# Computed density of states near the Fermi level and net spin moment per atom of films with (001) faces

Here are 11 films with (001) faces with their density of states near the Fermi level and net spin moment per atom. None of these numbers were measured. They come from revPBE calculations run in SIESTA. The structures themselves were not relaxed here. That was done before, with PBE.

| crystal | crystal structure | film | DOS within 0.2 eV of the Fermi level (states/eV per atom) | net moment per atom (μB) |
|---|---|---|---|---|
| Co(001) | fcc | 5.3 Å | 1.486 | 1.8 |
| Fe4Ni(001) | I4/mmm | 21.3 Å | 0.941 | 2.3 |
| HfFe2Ni2As2(001) | – | 8 Å, Fe at the surface | 0.940 | 0.8 |
| MnB(001) | – | 8 Å, Mn at the surface | 0.676 | 0.8 |
| Mn3CrB4(001) | – | 8 Å, Cr at the surface | 0.667 | 0.7 |
| Mn2AlSb(001) | P2_1 | 9.9 Å | 0.655 | 1.4 |
| Mn3FeB4(001) | – | 8 Å, Fe at the surface | 0.620 | 0.9 |
| TiVSi4(001) | P2/c | 6.1 Å | 0.613 | 0.2 |
| Mn3CoB4(001) | – | 8 Å, Co at the surface | 0.608 | 0.8 |
| TaVWSi6(001) | – | 13 Å, V at the surface | 0.554 | 0.1 |
| VO2(001) | C2/m | 12.3 Å | 0.439 | 0.3 |

As a rule, the density of states near the Fermi level goes up with the net spin moment per atom. It is a tendency, not a law. The tendency does not hold for Mn2AlSb(001) and HfFe2Ni2As2(001). With 1.4 μB against 0.8 μB, Mn2AlSb(001) has the larger net spin moment per atom, but with 0.655 states/eV per atom against 0.940 states/eV per atom, its density of states near the Fermi level is lower. Co(001) has the highest density of states near the Fermi level in the table, at 1.486 states/eV per atom. VO2(001) has the lowest, at 0.439 states/eV per atom.